# Computed refractive index and effective hole mass of crystals that contain boron

The table lists refractive index and effective hole mass for 13 crystals that contain boron, calculated at the PBE level with Quantum ESPRESSO 7.5.

| crystal | structure | long-wavelength refractive index | hole mass (mₑ) |
|---|---|---|---|
| NaMgBO3 | C2/c | 1.7 | 1.61 |
| LaBO3 | P2_1/m | 1.9 | 1.44 |
| ScBN2 | P3m1 | 2.7 | 1.14 |
| AlBN2 | P3m1 | 2.2 | 0.88 |
| AlBN2 | Cm | 2.3 | 0.82 |
| BN | wurtzite | 2.1 | 0.69 |
| BN | zinc blende | 2.1 | 0.52 |
| BP | wurtzite | 3.0 | 0.36 |
| Ga3BP4 | P-43m | 3.3 | 0.30 |
| BAs | wurtzite | 3.1 | 0.29 |
| B3SbAsP | P3m1 | 3.2 | 0.25 |
| BAs | zinc blende | 3.1 | 0.23 |
| BSb | zinc blende | 3.4 | 0.21 |

A larger effective hole mass tends to go with a lower refractive index. An exception is ScBN2: its effective hole mass is larger than that of BN (zinc blende) (1.14 mₑ against 0.52 mₑ), yet its refractive index is higher (2.7 against 2.1). Averaged over the 3 crystals that contain arsenic, the effective hole mass is 0.26 mₑ. The remaining crystals average 0.80 mₑ.